### A table of defect formation energy, outward shift of the neighbours and maximum shift of a host atom for point defects in crystals that contain germanium

Using SevenNet 0.13.0 with SevenNet-l3i5+D3(BJ), I calculated the defect formation energy, outward shift of the neighbours and maximum shift of a host atom of 11 point defects in crystals that contain germanium, and these are the values.

```
crystal,crystal structure,defect,defect formation energy (eV),mean outward shift of neighbours (Å),max. shift of a host atom (Å)
HfSiGe4N8,C2/m,"Ge vacancy (6-fold site), cell of 27 atoms",5.52,0.33,0.727
Cs2Ge2Br3Cl3,Cm,"Cl vacancy (1-fold site), cell of 29 atoms",2.49,-0.68,0.686
SiGeSnN4,Cc,"N vacancy (site 1 of 4), cell of 27 atoms",1.74,-0.08,0.439
SiGeN2O,Cm,"Si vacancy, cell of 29 atoms",12.75,0.11,0.348
Zr3GeO8,I-42m,"Zr vacancy (4-fold site), cell of 23 atoms",16.77,0.06,0.250
Si2GeO6,C2,"Ge vacancy, cell of 35 atoms",12.28,-0.05,0.175
YNbGe2O8,I-4,"Nb-on-Ge antisite (site 2 of 2), cell of 24 atoms",-2.38,0.11,0.152
SiGe4SnN8,P1,"Si-on-Ge antisite (site 3 of 4), cell of 28 atoms",-2.25,-0.09,0.104
SrAlGeH,P3m1,"Sr vacancy, cell of 35 atoms",3.00,0.04,0.090
GeSn3O8,Pmmm,"Sn vacancy (site 2 of 3), cell of 23 atoms",12.23,0.01,0.037
TiPtGe,I-4m2,"Ti-on-Ge antisite, +0.8% biaxial strain in the (001) plane, cell of 24 atoms",1.95,0.00,0.027
```

Of all entries, the Ge vacancy in HfSiGe4N8 shows the largest maximum shift of a host atom, at 0.727 Å, while the smallest maximum shift of a host atom belongs to the Ti-on-Ge antisite in TiPtGe, at 0.027 Å. In this table I see no clear relation between the defect formation energy and the maximum shift of a host atom. All defects are neutral. Their energies are for atoms exchanged with the pure elements.